Calculated shear modulus, elastic constant C11 and Debye temperature of crystals of space group P6_3/mmc

The table below lists the shear modulus, elastic constant C11 and Debye temperature of 18 crystals of space group P6_3/mmc, calculated with MACE-MPA-0 in MACE.

| crystal | shear modulus (GPa) | C11 (GPa) | elastic Debye temperature (K) |
|---|---|---|---|
| CsTaCl3 | 9 | 20 | 149.41 |
| Mg3Sn | 13 | 62 | 231.99 |
| BaLiPdH3 | 16 | 73 | 246.59 |
| Sn | 16 | 54 | 172.06 |
| EuPdSb | 21 | 129 | 182.41 |
| LuAl3 | 31 | 92 | 294.03 |
| Zr2InSi | 43 | 120 | 314.23 |
| VCoGe | 55 | 332 | 377.19 |
| Ti2Zn | 58 | 198 | 425.01 |
| ZrInNi2 | 58 | 215 | 350.05 |
| ThHfPd6 | 62 | 265 | 286.99 |
| HfMnSi | 70 | 258 | 363.61 |
| Hf2RuC | 74 | 271 | 321.86 |
| AlInO3 | 88 | 272 | 585.73 |
| Ta3CrC2 | 98 | 386 | 385.70 |
| CrBeN2 | 98 | 441 | 759.25 |
| Nb3AlC2 | 117 | 365 | 579.91 |
| Ta2Al3C4 | 125 | 455 | 583.98 |

The highest elastic constant C11 in the table belongs to Ta2Al3C4 (455 GPa), and the lowest to CsTaCl3 (20 GPa). There is a general tendency for the shear modulus to be higher in crystals whose elastic constant C11 is higher, with some departures. Compare VCoGe with HfMnSi. The elastic constant C11 is 332 GPa for VCoGe and 258 GPa for HfMnSi, so it is higher for VCoGe, yet the shear modulus of VCoGe, 55 GPa, is lower than the 70 GPa of HfMnSi. A mean elastic constant C11 of 369 GPa is found for the 4 crystals that contain carbon, compared with 181 GPa for the remainder.